## Table of density and volume per atom for crystals of two elements

For 8 crystals of two elements we calculated the density and volume per atom with r2SCAN+D3(BJ), using VASP 6.6.1, and the results are collected in the following table. The column with the mean atomic mass needs no calculation, since the formula fixes it.

| crystal | mean atomic mass (u) | density (g/cm³) | volume per atom (Å³) |
|---|---|---|---|
| Na2O (antifluorite) | 20.7 | 2.55 | 13.46 |
| FeO4 (C2/c) | 24.0 | 3.14 | 12.68 |
| CuCl2 (C2/m) | 44.8 | 3.52 | 21.15 |
| As2O3 (Fdd2) | 39.6 | 3.92 | 16.77 |
| AlN (rock salt) | 20.5 | 4.19 | 8.11 |
| GeAs (C2/m) | 73.8 | 5.25 | 23.33 |
| TaSe5 (Cmcm) | 96.0 | 6.45 | 24.70 |
| PdSe2 (CdI2 type) | 88.1 | 7.40 | 19.78 |

The highest density belongs to PdSe2 (7.40 g/cm³). The lowest density belongs to Na2O (2.55 g/cm³). The density and the mean atomic mass mostly rise together here. Not every pair fits. AlN has a density of 4.19 g/cm³ and FeO4 one of 3.14 g/cm³, so the density of AlN is higher, but the mean atomic mass of AlN is lower: 20.5 u, compared with 24.0 u for FeO4. The comparison between FeO4 and AlN is settled by volume. With 12.68 Å³ per atom against 8.11 Å³, the atoms of FeO4 are spread out enough that, despite their greater mass, its density ends up lower, since density is the mean atomic mass divided by the volume per atom.